## The bulk modulus and mean nearest-neighbour distance of crystals that contain zirconium

The bulk modulus and mean nearest-neighbour distance of 18 crystals that contain zirconium were calculated with PBE by means of VASP 6.6.1. The values are reported in the table below. The calculations do not establish that every one of these crystals can be made, and a number of them exist only on paper.

\begin{tabular}{lrrr}
\hline
crystal & structure & bulk modulus (GPa) & mean nearest-neighbour distance (Å) \\
\hline
ZrWN & P3m1 & 230.70 & 2.1771 \\
ZrHf3N4 & Cmmm & 264.40 & 2.2588 \\
ScZr3 & Cu3Au type & 81.16 & 3.2048 \\
YbZrSi2 & Amm2 & 91.37 & 2.6402 \\
KLaZr2O6 & Fm-3m & 158.01 & 2.2542 \\
ZrO2 & P4\_2/nmc & 165.23 & 2.0797 \\
ZrZn2 & cubic Laves & 104.66 & 2.7671 \\
ZrSiS & P4/nmm & 126.06 & 2.6159 \\
ZrN & NiAs type & 245.54 & 2.2994 \\
ZrPtSi2 & Pmn2\_1 & 159.16 & 2.5943 \\
ZrAlC2 & P4/mmm & 187.80 & 2.2340 \\
Zr2Co2SbAs & R3m & 142.32 & 2.5309 \\
ZrAs & rock salt & 118.77 & 2.7353 \\
ScZrRu6C2 & P4/mmm & 249.89 & 2.2057 \\
ZrTiPt2Si2 & Pmn2\_1 & 185.74 & 2.5335 \\
Zr3Ru2WSi3 & Amm2 & 190.68 & 2.5892 \\
Zr3MoN4 & P-6m2 & 262.27 & 2.2391 \\
Zr4Se3S & Pm-3m & 114.60 & 2.7140 \\
\hline
\end{tabular}

In general, a larger mean nearest-neighbour distance is accompanied by a lower bulk modulus, although the relation is not strict. The tendency does not hold for ZrHf3N4 and ZrO2. Here ZrHf3N4 has the larger mean nearest-neighbour distance (2.2588 Å, against 2.0797 Å for ZrO2), but its bulk modulus, 264.40 GPa, is higher than the 165.23 GPa found for ZrO2.